Mean nearest-neighbour distance, Debye temperature and Young's modulus for a set of crystals that contain antimony

The table lists the mean nearest-neighbour distance, Debye temperature and Young's modulus of 16 crystals that contain antimony. All values were calculated with PET-MAD-S 1.6 in UPET 0.3.1.

| crystal | structure | mean nearest-neighbour distance (Å) | elastic Debye temperature (K) | Young's modulus (GPa) |
|---|---|---|---|---|
| BaCa2Sb2 | P-3m1 | 3.244 | 214.7 | 47 |
| BaCd2Sb2 | P-3m1 | 3.023 | 185.2 | 50 |
| Na2Mg2SbAs | Pccm | 2.863 | 263.9 | 44 |
| InSb | wurtzite | 2.831 | 193.7 | 53 |
| GaIn2Sb2As | P3m1 | 2.657 | 224.4 | 64 |
| AlIn3Sb2As2 | R3m | 2.638 | 230.5 | 63 |
| Al4In2Sb4AsP | Cm | 2.605 | 264.3 | 69 |
| Ga2In2SbAs3 | Pmm2 | 2.551 | 258.1 | 76 |
| Ga3In2SbAs4 | R3m | 2.526 | 262.7 | 77 |
| Al3GaSb2As2 | P3m1 | 2.520 | 306.7 | 83 |
| Al5Sb3P2 | R3m | 2.497 | 334.8 | 82 |
| AgSbS2 | Pnma | 2.496 | 167.8 | 29 |
| Al2In4SbP5 | Cm | 2.486 | 304.6 | 81 |
| Al8Sb3As2P3 | P3m1 | 2.467 | 364.6 | 91 |
| Al6Sb2As3P | P31m | 2.466 | 354.5 | 91 |
| Ga2BSbP2 | P1 | 2.176 | 440.0 | 150 |

The largest mean nearest-neighbour distance in the table belongs to BaCa2Sb2 (3.244 Å). The smallest mean nearest-neighbour distance belongs to Ga2BSbP2 (2.176 Å). Crystals with a higher Young's modulus tend to have a smaller mean nearest-neighbour distance. An exception is GaIn2Sb2As. Its Young's modulus of 64 GPa is higher than the 29 GPa of AgSbS2. Its mean nearest-neighbour distance of 2.657 Å is larger than the 2.496 Å of AgSbS2.